Scope: 14 point defects in crystals that contain carbon. Quantities: outward shift of the neighbours, defect formation energy and maximum shift of a host atom. All were calculated with PET-OMat-S in UPET.

```
crystal    crystal structure                                                                 defect  mean outward shift of neighbours (Å)  defect formation energy (eV)  max. shift of a host atom (Å)
NbMoC2                 P-3m1                                           Nb vacancy, cell of 35 atoms                                 0.081                          4.41                          0.089
NbSiC2                P6_3mc                                     C-on-Si antisite, cell of 32 atoms                                −0.236                          4.07                          0.334
ZrHfC2                P4/mmm                                    Zr-on-Hf antisite, cell of 32 atoms                                 0.013                          0.17                          0.014
Ti3WC2                  Ima2                             Ti vacancy (site 2 of 2), cell of 23 atoms                                 0.011                          4.20                          0.103
Sc2BC2                I4/mmm  B vacancy, −0.75% biaxial strain in the (001) plane, cell of 24 atoms                                 0.309                          2.90                          0.309
Sc3GaC                 Pm-3m                                           Ga vacancy, cell of 34 atoms                                 0.044                          3.09                          0.054
HfTi3C2N2             P4/mmm              Hf-on-Ti antisite (next to 4 C and 2 N), cell of 32 atoms                                 0.037                         −0.09                          0.040
Ti2NbCN2                P3m1                                           Nb vacancy, cell of 23 atoms                                 0.026                          2.96                          0.100
Ti2CN                 P4/mmm                                            N vacancy, cell of 31 atoms                                 0.086                          2.80                          0.091
Ti2Mo2CN               I-4m2                                            N vacancy, cell of 29 atoms                                −0.004                          3.14                          0.099
Cs2PtC2                P-3m1                                           Cs vacancy, cell of 29 atoms                                 0.104                          0.93                          0.308
Si4SnC5                 P3m1                       Si-on-C antisite (site 4 of 5), cell of 40 atoms                                 0.220                          3.35                          0.285
TiCrC2                  R-3m                                           Cr vacancy, cell of 27 atoms                                 0.028                          4.39                          0.077
Zr5Al2C3                R-3m                              C vacancy (site 1 of 2), cell of 29 atoms                                 0.074                          2.37                          0.080
```

- The defect formation energy does not follow the outward shift of the neighbours in any clear way in this set.
- The B vacancy in Sc2BC2 has the largest outward shift of the neighbours in the table, at 0.309 Å. The C-on-Si antisite in NbSiC2 has the smallest, at −0.236 Å.
- Mean outward shift of the neighbours: −0.043 Å for the 3 crystals that contain niobium, 0.084 Å for the rest.